We calculated the density of states near the Fermi level and outward shift of the neighbours of 8 point defects in crystals that contain tungsten with PBE+D3(BJ) in VASP and give the results in the table.

| crystal | crystal structure | defect | DOS within 0.4 eV of the Fermi level (states/eV per atom) | mean outward shift of neighbours (Å) |
|---|---|---|---|---|
| NbVW2S8 | P3m1 | S-on-W antisite (site 2 of 2), cell of 36 atoms | 0.38 | 0.06 |
| TaWSeS3 | P3m1 | S-on-Se antisite, cell of 24 atoms | 0.35 | -0.02 |
| TaWS4 | P-3m1 | S-on-Ta antisite, cell of 36 atoms | 0.28 | 0.06 |
| NbWS4 | P-6m2 | Nb vacancy, cell of 23 atoms | 0.28 | 0.03 |
| TaW2MoS8 | P3m1 | W vacancy (site 2 of 2), cell of 35 atoms | 0.22 | 0.00 |
| NbW3Se4S4 | P3m1 | Se vacancy (site 1 of 4), cell of 35 atoms | 0.22 | 0.01 |
| NbW2MoS8 | P-6m2 | S vacancy (site 2 of 4), cell of 35 atoms | 0.21 | 0.06 |
| NbWMo2S8 | P3m1 | W-on-Mo antisite (site 1 of 2), cell of 36 atoms | 0.19 | 0.00 |

The densities of states near the Fermi level do not follow the outward shifts of the neighbours in any clear way in these data.